Using VASP 6.6.1 and PBEsol, we obtained the bulk modulus, band gap and mean nearest-neighbour distance of 17 crystals of space group P-43m, listed in the table that follows.

```
crystal      bulk modulus (GPa)  band gap (eV)  mean nearest-neighbour distance (Å)
GaAl3N4                     199           3.31                               1.9018
GaB3P4                      139           0.28                               2.0415
Ga4SbN3                     118           0.00                               2.1023
Zn4Se3O                      77           0.25                               2.1938
InB3As4                     104           0.00                               2.1967
Na3AsS4                       9           2.72                               2.4121
Hf3TiNi4Si4                 168           0.71                               2.4385
AlIn3As4                     60           0.19                               2.5369
Li4Al4SiGe3                  62           0.00                               2.5635
TaNb3Ru4Sb4                 188           0.30                               2.6500
Ti4Pt4Sn3Pb                 148           0.78                               2.6622
Mg4Cu4SnSb3                  74           0.00                               2.6630
Mg4Te3Se                     39           2.05                               2.6730
Mg3HgTe4                     38           1.15                               2.7913
MgHg3Te4                     40           0.00                               2.8050
Rb4HfSe4                     16           2.51                               2.9298
Na5Li3Te4                    22           2.30                               3.0053
```

In this table, the bulk modulus shows no clear dependence on the band gap. Splitting the table, we find a mean band gap of 0.10 eV for the 3 crystals that contain antimony and of 1.16 eV for all others. The band gaps reported here come from PBEsol, which usually places them lower than measurements do.